**Calculated distance to the site's neighbours and change in volume per atom of point defects in crystals that contain oxygen**

The table lists the distance to the site's neighbours and change in volume per atom of 15 point defects in crystals that contain oxygen, calculated with PBE in GPAW.

```
crystal	crystal structure	defect	mean distance to neighbours (Å)	change in volume (%)
Ca3SiO	Imma	16.7% In	2.6882	0.71
SrCu2O2	I4_1/amd	25% F	2.5187	8.52
SrCrO2	P4/mmm	Sb-doped, cell of 32 atoms	2.1481	2.68
MgZn2CdO4	P3m1	12.5% N	2.0650	-0.59
CaCd5O6	C2/m	S-doped, cell of 24 atoms	2.5703	4.67
Ni2SiO4	spinel	Bi-doped, cell of 28 atoms	2.3149	6.91
CdO	zinc blende	6.25% Y	2.1568	0.67
Si2N2O	Cmc2_1	As-doped, cell of 30 atoms	2.2962	2.74
BiFeO3	R3c	Ti-doped, cell of 30 atoms	2.0125	0.84
Ta3NbO10	Cm	10% N	2.0310	1.16
Mg3ZnO4	P4/mmm	N-doped, +1.6% biaxial strain in the (001) plane, cell of 32 atoms	2.1236	-0.33
Na5AuSO2	P4/mmm	Zn-doped, cell of 36 atoms	1.8409	-0.04
Zn5CdO6	P3m1	Cu-doped, cell of 36 atoms	2.0253	-0.07
ZnCdO2	Pmm2	25% In, +1% biaxial strain in the (100) plane	2.1444	0.55
Cu2O	Pn-3m	25% N	1.8359	-1.19
```

Distance to the site's neighbours ranges from 1.8359 Å for Cu2O with 25% N to 2.6882 Å for Ca3SiO with 16.7% In. On the whole, sorting by change in volume per atom also sorts by distance to the site's neighbours, with some departures. Compare As-doped Si2N2O with Ca3SiO with 16.7% In: change in volume per atom 2.74 % against 0.71 %, distance to the site's neighbours 2.2962 Å against 2.6882 Å. The change in volume per atom of As-doped Si2N2O is larger, yet its distance to the site's neighbours is smaller. Ti-doped BiFeO3 has a larger change in volume per atom than N-doped Mg3ZnO4 (0.84 % against -0.33 %), yet a smaller distance to the site's neighbours (2.0125 Å against 2.1236 Å). This pair is a further exception. The 3 crystals that contain silicon have a mean distance to the site's neighbours of 2.4331 Å, the others one of 2.1227 Å.